## Table of distance to the site's neighbours and change in volume per atom for cadmium-doped crystals

Listed are 11 cadmium-doped crystals with their distance to the site's neighbours and change in volume per atom, all computed at the PET-OMAD-S level in UPET.

```
crystal     crystal structure                      defect  mean distance to neighbours (Å)  change in volume (%)
MoP                   WC type  Cd-doped, cell of 36 atoms                            2.560                   1.9
Zn2TeSe                   R3m  Cd-doped, cell of 28 atoms                            2.701                   1.6
AlCu                     R-3m  Cd-doped, cell of 32 atoms                            2.732                   1.4
Al                        fcc  Cd-doped, cell of 27 atoms                            2.886                   1.4
AlAs                rock salt  Cd-doped, cell of 32 atoms                            2.735                   1.4
Al5Ag                    C2/m  Cd-doped, cell of 36 atoms                            2.892                   0.9
Ta2Ga3                   P4/m  Cd-doped, cell of 30 atoms                            2.874                   0.8
AlGaAsN                  P3m1  Cd-doped, cell of 36 atoms                            2.391                   0.7
Ga2InN3                  P3m1  Cd-doped, cell of 36 atoms                            2.176                  -0.1
InAs              zinc blende  Cd-doped, cell of 32 atoms                            2.619                  -0.1
Ni4CuAuSn2               R-3m  Cd-doped, cell of 32 atoms                            2.778                  -0.1
```

Of these crystals, Cd-doped Al5Ag has the largest distance to the site's neighbours, at 2.892 Å, and Cd-doped Ga2InN3 the smallest distance to the site's neighbours, at 2.176 Å. Knowing the distance to the site's neighbours says little here about the change in volume per atom. Averaged over the 3 crystals that contain gallium, the distance to the site's neighbours is 2.480 Å. Over the others it is 2.738 Å.